Point defects in crystals that contain indium: change in volume per atom, maximum gap near the Fermi level and distance to the site's neighbours

Calculated change in volume per atom, maximum gap near the Fermi level and distance to the site's neighbours are given for 12 point defects in crystals that contain indium, using HSE06 as implemented in VASP 6.6.1.

| crystal | crystal structure | defect | change in volume (%) | max. gap near the Fermi level (eV) | mean distance to neighbours (Å) |
|---|---|---|---|---|---|
| InAs | zinc blende | 12.5% Nb | -1.141 | 0.22 | 2.5841 |
| InCuSe2 | I-42d | Pd-doped, cell of 32 atoms | -2.164 | 0.36 | 2.4797 |
| AgInTe2 | P-4m2 | Si-doped, cell of 32 atoms | -0.898 | 0.50 | 2.5882 |
| InSb | zinc blende | Y-doped, cell of 32 atoms | 1.239 | 0.67 | 2.9743 |
| InCuTe2 | I-42d | 5% Bi | -0.192 | 0.74 | 2.7521 |
| InAgSe2 | I-42d | P-doped, cell of 40 atoms | -0.899 | 0.79 | 2.4750 |
| AlInAs2 | P3m1 | Si-doped, cell of 36 atoms | 0.099 | 0.93 | 2.4734 |
| InAgO2 | R-3m | Hg-doped, cell of 28 atoms | 1.200 | 1.21 | 2.3469 |
| Sc2GaIn2N5 | R3m | 6.67% C | 0.779 | 1.59 | 2.2762 |
| InGaZnO4 | R3m | Sb-doped, cell of 28 atoms | 1.838 | 1.65 | 2.2742 |
| GaInO3 | P6_3/mmc | 25% Al | -1.626 | 3.32 | 1.8902 |
| TaInO4 | P2/c | Zn-doped, cell of 24 atoms | -1.300 | 4.80 | 2.1286 |

In general, maximum gap near the Fermi level falls as distance to the site's neighbours rises in this set. For Y-doped InSb and InAs with 12.5% Nb, the trend is reversed: 2.9743 Å against 2.5841 Å in distance to the site's neighbours, but 0.67 eV against 0.22 eV in maximum gap near the Fermi level, so the maximum gap near the Fermi level of Y-doped InSb is larger. An additional deviation involves InCuTe2 with 5% Bi and Pd-doped InCuSe2. Despite a larger distance to the site's neighbours of 2.7521 Å against 2.4797 Å for Pd-doped InCuSe2, InCuTe2 with 5% Bi has a maximum gap near the Fermi level of 0.74 eV, which is larger than the value of 0.36 eV for Pd-doped InCuSe2. Crystals that contain oxygen (4 in total) have a mean maximum gap near the Fermi level of 2.75 eV, against 0.72 eV for the others.